## Computed formation energy, volume per atom and bulk modulus for crystals that contain antimony

Here we collect the formation energy, volume per atom and bulk modulus of 10 crystals that contain antimony. Every value was calculated with PET-OMat-S, using UPET.

```
crystal               formation energy (eV/atom)  volume per atom (Å³)  bulk modulus (GPa)
Al6SbN5 (Cm)                               -0.85                13.016               98.40
Ni2CuSb (Heusler)                          -0.08                13.365              146.48
GdCuSb (P6_3/mmc)                          -0.72                22.655               69.76
CdGeSbN (P3m1)                              0.25                22.911               54.06
Pt4BiSb7 (R3)                              -0.42                23.780              101.48
AlGa2SbAs2 (Imm2)                          -0.27                25.815               54.79
Ga3In3Sb2P4 (P3m1)                         -0.17                26.631               52.44
Al3In3Sb2AsP3 (P31m)                       -0.21                26.906               53.47
AlGaIn4Sb4As2 (Cm)                         -0.15                31.830               43.08
Sr2SbCl (P3m1)                             -1.60                40.623               22.75
```

No crystal here goes above the bulk modulus of Ni2CuSb, which is 146.48 GPa, or below that of Sr2SbCl, which is 22.75 GPa. The volume per atom and the bulk modulus mostly pull in opposite directions here: a larger volume per atom usually comes with a lower bulk modulus. Pt4BiSb7 goes against this: its volume per atom is larger than that of GdCuSb (23.780 Å³ against 22.655 Å³), yet its bulk modulus is higher (101.48 GPa against 69.76 GPa).